**Band gap and surface energy relative to the bulk and H2 of films that contain tin**

This table holds calculated band gap and surface energy relative to the bulk and H2 of 6 films that contain tin. Method: PBEsol, program: Quantum ESPRESSO.

| crystal | crystal structure | film | band gap (eV) | surface energy against bulk and H2 (J/m²) |
|---|---|---|---|---|
| GeSn(10-10) | wurtzite | 7.5 Å, H-capped | 0.77 | 0.35 |
| Si2Ge3Sn(010) | Imm2 | 18.2 Å, H-capped | 0.41 | 0.24 |
| Si3Ge2Sn(100) | Imm2 | 6.0 Å, H-capped | 1.01 | 0.23 |
| Si4GeSn(010) | Imm2 | 8.0 Å, H-capped | 0.77 | 0.22 |
| Si3Sn(11-20) | P3m1 | 4.0 Å, H-capped | 2.67 | 0.17 |
| SnC(110) | zinc blende | 7.1 Å, H-capped | 2.10 | -0.24 |

The largest band gap belongs to Si3Sn(11-20) (2.67 eV), the smallest to Si2Ge3Sn(010) (0.41 eV). Crystals with a higher surface energy relative to the bulk and H2 mostly have a smaller band gap. The trend fails for GeSn(10-10) against Si2Ge3Sn(010). Surface energy relative to the bulk and H2: 0.35 J/m² and 0.24 J/m². Band gap: 0.77 eV and 0.41 eV. So GeSn(10-10) has the higher surface energy relative to the bulk and H2, yet its band gap is larger.